Table of minimum direct gaps for crystals of space group Cm

We ran WC calculations in GPAW on 6 crystals of space group Cm, and the table shows the resulting minimum direct gaps. These calculations start from structures that had already been relaxed with PBE+D3(BJ). Note on the columns: the mean atomic mass follows from the formula alone and does not depend on the calculations.

| crystal | mean atomic mass (u) | minimum direct gap (eV) |
|---|---|---|
| W4SeS7 | 87 | 1.42 |
| Mo4SeS7 | 57 | 1.35 |
| W4TeS7 | 91 | 1.48 |
| ScBi2SbTe6 | 135 | 0.71 |
| MgSn5O6 | 59 | 1.22 |
| CdSn5O6 | 67 | 1.23 |

The minimum direct gap ranges from 0.71 eV for ScBi2SbTe6 up to 1.48 eV for W4TeS7. The mean atomic mass does not follow the minimum direct gap in any recognisable pattern across this set. The 3 crystals that contain sulfur have a mean minimum direct gap of 1.42 eV, while the others average 1.05 eV.